**Computed mean nearest-neighbour distance and minimum direct gap of crystals of three elements**

I computed mean nearest-neighbour distance and minimum direct gap for 7 crystals of three elements with PBE, using GPAW 26.7.0. The results are in the table.

| crystal | mean nearest-neighbour distance (Å) | minimum direct gap (eV) |
|---|---|---|
| LiNbO3 (R3c) | 1.919 | 3.655 |
| ScGaN2 (R3m) | 2.027 | 2.152 |
| NaBiS2 (Fdd2) | 2.720 | 1.304 |
| FePb2H6 (Fm-3m) | 1.843 | 0.845 |
| B4P3N (Pmm2) | 1.784 | 0.703 |
| KPd2O3 (R-3m) | 2.163 | 0.541 |
| NaLiSi2 (Imm2) | 2.535 | 0.282 |

LiNbO3 has the largest minimum direct gap in the table, 3.655 eV. NaLiSi2 has the smallest, 0.282 eV. The mean nearest-neighbour distance and the minimum direct gap show no clear connection here.